Values of Fermi velocity and density of states near the Fermi level for crystals of space group R3m

Here 9 crystals of space group R3m are listed with Fermi velocity and density of states near the Fermi level. These values were calculated in FLEUR with PBE. The column of mean atomic mass needs no calculation. The formula fixes it.

| crystal | mean Fermi velocity (×10⁵ m/s) | mean atomic mass (u) | DOS within 0.2 eV of the Fermi level (states/eV per atom) |
|---|---|---|---|
| BaSiGe | 3.8 | 79.35 | 0.25 |
| SiPb3 | 5.6 | 162.42 | 0.30 |
| HfWCN | 6.4 | 97.09 | 0.31 |
| Li2Zn | 8.1 | 26.42 | 0.40 |
| BaHfBiP | 5.0 | 138.94 | 0.43 |
| NbSiC2 | 3.3 | 36.25 | 0.47 |
| NbVPC | 3.4 | 46.71 | 0.60 |
| AlCoAg | 3.3 | 64.59 | 0.67 |
| TiVC | 2.7 | 36.94 | 0.89 |

The Fermi velocity is highest for Li2Zn (8.1 ×10⁵ m/s). It is lowest for TiVC (2.7 ×10⁵ m/s). The table shows a tendency. As the density of states near the Fermi level grows, the Fermi velocity mostly falls. One exception is Li2Zn. Its density of states near the Fermi level of 0.40 states/eV per atom exceeds the 0.25 states/eV per atom of BaSiGe. Its Fermi velocity, 8.1 ×10⁵ m/s, is nevertheless higher than the 3.8 ×10⁵ m/s of BaSiGe.